Calculated maximum zone-centre phonon frequency without LO shift and formation energy for crystals of space group F-43m that contain gallium

Calculated maximum zone-centre phonon frequency without LO shift and formation energy of 12 crystals of space group F-43m that contain gallium (PET-MAD-S 1.6, UPET).

| crystal | max. phonon at Γ, no LO shift (cm⁻¹) | formation energy (eV/atom) |
|---|---|---|
| KGaHg2 | 162.0 | −0.01 |
| KMg2Ga | 190.8 | 0.18 |
| KGaIn2 | 172.3 | 0.00 |
| KZn2Ga | 206.2 | 0.29 |
| Li2GaAu | 393.1 | −0.52 |
| GaW4Te8 | 254.6 | −0.09 |
| KAl2Ga | 232.8 | 0.33 |
| GaW4Se8 | 305.5 | −0.54 |
| TiGaAgPd | 224.9 | −0.28 |
| GaAgAu2 | 119.4 | 0.01 |
| Li2GaPd | 421.0 | −0.55 |
| CaLiGa2 | 292.4 | −0.32 |

Where the formation energy is higher, the maximum zone-centre phonon frequency without LO shift is mostly lower. The trend does not hold for KAl2Ga and KGaHg2. KAl2Ga has the higher formation energy, 0.33 eV/atom against −0.01 eV/atom, but its maximum zone-centre phonon frequency without LO shift is higher, 232.8 cm⁻¹ against 162.0 cm⁻¹. The formation energy ranges from −0.55 eV/atom for Li2GaPd to 0.33 eV/atom for KAl2Ga.